**Results for crystals of the CdI2 type: density and lattice parameter c**

In the table below are the density and lattice parameter c of 6 crystals of the CdI2 type. These values were not taken from elsewhere but calculated by us with AM05 in VASP 6.6.1.

```
crystal	density (g/cm³)	c (Å)
In2Au	10.49	6.37
Al2Au	8.40	6.16
Ga2Au	10.92	6.03
Mo2C	9.27	4.62
TaMo2	12.97	2.77
TaRe2	19.91	2.75
```

Among these crystals, TaRe2 has the highest density, at 19.91 g/cm³, while Al2Au has the lowest, at 8.40 g/cm³. On the whole, crystals with a higher density tend to have a smaller lattice parameter c, although the trend is not without exceptions. Against this trend, In2Au combines a higher density than Al2Au (10.49 g/cm³ versus 8.40 g/cm³) with a lattice parameter c that is larger (6.37 Å versus 6.16 Å). Taking the mean density separately, we obtain 9.94 g/cm³ for the 3 crystals that contain gold and 14.05 g/cm³ for all others. The values Al2Au 8.40 g/cm³, Ga2Au 10.92 g/cm³, In2Au 10.49 g/cm³, where one element is replaced by the next one down its group, show no steady trend in the density.